Here the calculated minimum direct gap, effective hole mass and effective electron mass are shown for 6 crystals that contain lead. The values come from LAK calculations carried out in VASP. The crystal structures used here were relaxed beforehand with PBE. The mean atomic mass is taken from the formula of each crystal and does not come from the calculations.

```
crystal     structure  minimum direct gap (eV)  hole mass (mₑ)  mean atomic mass (u)  electron mass (mₑ)
HgPb3Se4         R-3m                      1.0             0.6                142.26                0.24
SiGePbO6           P2                      2.0             2.9                 44.88                0.62
HgPbTeSe          R3m                      0.5             0.8                153.59                0.07
Zr2HfPb3O9       Amm2                      3.5             0.6                 75.10                0.36
CdPbTeSe          R3m                      1.5             0.5                131.55                0.19
Sr2HfPbO6        P4/m                      2.0             1.3                 65.69                0.35
```

As a general tendency, the minimum direct gap and the effective electron mass rise together: crystals whose minimum direct gap is larger usually have a larger effective electron mass. One exception is Zr2HfPb3O9 compared with SiGePbO6: its minimum direct gap is larger, 3.5 eV against 2.0 eV, but its effective electron mass of 0.36 mₑ is smaller than the 0.62 mₑ of SiGePbO6.

Taken together, the 3 crystals in the table that contain selenium have a mean minimum direct gap of 1.0 eV. For the other crystals, the mean is 2.5 eV. At 3.5 eV, the minimum direct gap of Zr2HfPb3O9 is the largest in this set, while HgPbTeSe has the smallest minimum direct gap, 0.5 eV.